The table lists the lattice parameter a, density of states near the Fermi level, density and lattice parameter b of 8 crystals of space group Immm that contain carbon, calculated with PBE in Quantum ESPRESSO 7.5.

| crystal | a (Å) | DOS within 0.2 eV of the Fermi level (states/eV per atom) | density (g/cm³) | b (Å) |
|---|---|---|---|---|
| Zr2TiC3 | 3.2492 | 0.154 | 6.072 | 4.607 |
| ZrNb2CN2 | 3.1938 | 0.388 | 7.662 | 4.522 |
| Sc3RuC4 | 3.3231 | 0.363 | 5.090 | 4.498 |
| HfTi2CN2 | 3.0966 | 0.336 | 8.201 | 4.436 |
| TiNb2C3 | 3.1382 | 0.332 | 6.841 | 4.434 |
| Nb5C2N3 | 3.1398 | 0.416 | 8.006 | 4.427 |
| Nb3CN2 | 3.1307 | 0.431 | 8.024 | 4.426 |
| Sc3FeC4 | 3.3913 | 0.377 | 4.454 | 4.346 |

A tendency was seen for the density to be lower in crystals with a larger lattice parameter a. The trend was broken by ZrNb2CN2 and TiNb2C3: although the lattice parameter a was larger for ZrNb2CN2 (3.1938 Å) than for TiNb2C3 (3.1382 Å), the density of ZrNb2CN2 was higher, at 7.662 g/cm³ against 6.841 g/cm³. The 4 crystals that contain nitrogen had a mean density of 7.973 g/cm³, compared with 5.614 g/cm³ for the remainder. Of the crystals in the table, HfTi2CN2 had the highest density (8.201 g/cm³) and Sc3FeC4 the lowest density (4.454 g/cm³).